Elastic constant C11, lattice parameter a and Poisson's ratio in a set of crystals of the CsCl type

Below you'll find elastic constant C11, lattice parameter a and Poisson's ratio of 13 crystals of the CsCl type, as calculated with MACE-MPA-0 in MACE. Mean atomic mass in the table comes from the formula, not from the calculations.

| crystal | C11 (GPa) | a (Å) | mean atomic mass (u) | Poisson's ratio |
|---|---|---|---|---|
| MnAu | 118.75 | 3.22 | 125.95 | 0.4044 |
| GaNi | 168.37 | 2.92 | 64.21 | 0.3937 |
| InNi | 141.87 | 3.15 | 86.76 | 0.3597 |
| CuPd | 160.86 | 3.02 | 84.98 | 0.3596 |
| MgPd | 108.98 | 3.18 | 65.36 | 0.3285 |
| AlNi | 213.73 | 2.88 | 42.84 | 0.3198 |
| LuHg | 97.09 | 3.65 | 187.78 | 0.3154 |
| LiPb | 42.44 | 3.58 | 107.07 | 0.2928 |
| YAg | 92.32 | 3.65 | 98.39 | 0.2909 |
| CaY | 34.25 | 4.18 | 64.49 | 0.2882 |
| TiZn | 131.57 | 3.14 | 56.62 | 0.2846 |
| LiZr | 68.15 | 3.35 | 49.08 | 0.2595 |
| CaIn | 47.39 | 3.87 | 77.45 | 0.2185 |

Mostly, the crystals with a higher Poisson's ratio also show a higher elastic constant C11. Not every crystal follows the trend. For MnAu the Poisson's ratio is 0.4044, higher than the 0.3198 of AlNi, and still its elastic constant C11 (118.75 GPa) is lower than that of AlNi (213.73 GPa). Take AlNi and LuHg: almost equal in Poisson's ratio, at 0.3198 and 0.3154, but clearly apart in elastic constant C11, at 213.73 GPa and 97.09 GPa.